# Notes on formation energy and mean nearest-neighbour distance of crystals of space group C2/m

I ran SevenNet-0 calculations in SevenNet 0.13.0 for 12 crystals of space group C2/m and collected their formation energy and mean nearest-neighbour distance in the table below.

| crystal | formation energy (eV/atom) | mean nearest-neighbour distance (Å) |
|---|---|---|
| Fe3Ni2 | -0.007 | 2.398 |
| Ti2Ta3C5 | -0.807 | 2.194 |
| ZrHf5N6 | -1.777 | 2.254 |
| Mg2Sb2O7 | -1.852 | 1.937 |
| ZrHfCo4Si4 | -0.812 | 2.366 |
| Mg3CdO4 | -2.253 | 2.134 |
| YAl2InN4 | -0.865 | 2.128 |
| MgSnO3 | -2.065 | 1.984 |
| Hf5C5O2 | -1.306 | 1.915 |
| Ba2SrCaLi4Bi4 | -0.845 | 3.063 |
| Ge6SeS5 | -0.154 | 2.594 |
| VWSi4 | -0.435 | 2.574 |

The mean nearest-neighbour distance ranges from 1.915 Å for Hf5C5O2 to 3.063 Å for Ba2SrCaLi4Bi4. On the whole, the mean nearest-neighbour distance is larger where the formation energy is higher. An exception is Hf5C5O2: its formation energy is higher than that of Mg3CdO4 (-1.306 eV/atom against -2.253 eV/atom), yet its mean nearest-neighbour distance is smaller (1.915 Å against 2.134 Å).